Calculated with r2SCAN in the unnamed plane-wave code, the electron affinity, band gap and ionisation energy of 9 films that contain tin are collected in the table below. All geometries come from an earlier relaxation with PBE.

```
crystal	crystal structure	film	electron affinity (eV)	band gap (eV)	ionisation energy (eV)
Si2GeSn(11-20)	P3m1	4.1 Å, H-capped	2.82	2.77	5.592
SnO2(0001)	P3_221	10.6 Å	5.62	2.22	7.844
GeSn(010)	P2_1/m	4.4 Å, H-capped	3.41	1.68	5.084
Ge3Sn(11-20)	R3m	6.4 Å, H-capped	3.64	1.17	4.810
HgSnCO(11-20)	R3m	3.6 Å	4.42	0.98	5.404
CdSnTe3(11-20)	R3m	8.9 Å	4.04	0.96	5.003
Ge2Sn2C(010)	Cm	3.9 Å	3.99	0.70	4.686
Sn4PbTe4Se(110)	I4mm	12.8 Å	3.63	0.67	4.303
GeSn4C3(11-20)	R3m	7.5 Å	4.17	0.56	4.722
```

Across these crystals, electron affinity shows no clear dependence on band gap. Of the crystals in the table, 5 contain germanium. Their mean electron affinity is 3.61 eV, compared with 4.43 eV for the remainder.